Volume per atom and density of crystals of space group P3m1, a worked exercise

Consider the following 19 crystals of space group P3m1. Their volume per atom and density were calculated using VASP 6.6.1 at the rev-vdW-DF2 level, and the results are given in the table.

| crystal | volume per atom (Å³) | density (g/cm³) |
|---|---|---|
| SrIBr | 40.6 | 4.01 |
| Pb3As4P2I4 | 35.5 | 5.36 |
| Hf3WTe6Se2 | 27.4 | 8.30 |
| ZrHf2Te2Se4 | 26.5 | 7.11 |
| GeAs2Te5C | 25.0 | 6.44 |
| Sb4NCl | 24.4 | 6.09 |
| Zn2PBr | 24.0 | 4.18 |
| Pt2TeSe3 | 22.0 | 9.47 |
| HfPtS4 | 20.9 | 6.66 |
| GePbSeC | 20.0 | 7.71 |
| Cr2PI | 19.9 | 5.45 |
| Nb4Ge3Pb4C5 | 19.8 | 7.74 |
| Re2Mo2SeS7 | 17.9 | 6.70 |
| Al5Cu2Ag5 | 15.9 | 6.98 |
| Ge2BiSbO5 | 15.5 | 6.60 |
| TaSi5Ge3C3 | 15.0 | 5.31 |
| ZnSnN2 | 13.8 | 6.36 |
| ZnCu2SnO5 | 12.6 | 5.74 |
| Nb2Mo2CN3 | 10.6 | 8.48 |

At one end of the range of densities stands Pt2TeSe3, with 9.47 g/cm³. At the other end is SrIBr, with 4.01 g/cm³. No clear tendency links the volumes per atom to the densities of these crystals. Throughout, density is taken as the mean atomic mass divided by the volume per atom, and a factor of 1.6605 converts u per Å³ into g/cm³.